## Density and volume per atom of crystals of space group P1 that contain silver: calculated values

The table below gives the density and volume per atom of 11 crystals of space group P1 that contain silver, calculated with PBE in VASP. I should add that the mean atomic mass comes from the formula, not from the calculations. Volumes obtained with PBE tend to be slightly larger than measured ones, which makes the densities slightly too low.

```
crystal           mean atomic mass (u)  density (g/cm³)  volume per atom (Å³)
AgSn2SeI3                        115.0             4.47                  42.8
AgCl                              71.7             5.27                  22.6
ZnInCdAgSe4                       89.5             5.34                  27.8
Zn4Ag4SiSnTe6Se4                  96.1             5.44                  29.3
InAg9Te8Se2                      113.2             7.38                  25.5
In8Ag5Pb2Sb                      124.6             8.07                  25.6
DyAgH2                            68.1             8.57                  13.2
Ag                               107.9            10.04                  17.8
Ag6PdRh3                         106.2            10.79                  16.4
Cu5AgOs2                         100.8            12.44                  13.4
Cu3AgPd4Pt2Ir2                   124.9            14.18                  14.6
```

There is a general tendency for the density to be lower where the volume per atom is larger. For Zn4Ag4SiSnTe6Se4 and AgCl the tendency is reversed. The volume per atom is 29.3 Å³ for Zn4Ag4SiSnTe6Se4 and 22.6 Å³ for AgCl, while the density is 5.44 g/cm³ and 5.27 g/cm³, so that the density of Zn4Ag4SiSnTe6Se4 is higher despite its larger volume per atom. The higher density of Zn4Ag4SiSnTe6Se4 compared with AgCl comes from the mass of its atoms. They weigh 96.1 u on average, against 71.7 u, which outweighs the larger volume per atom of Zn4Ag4SiSnTe6Se4. The density ranges from 4.47 g/cm³ for AgSn2SeI3 to 14.18 g/cm³ for Cu3AgPd4Pt2Ir2.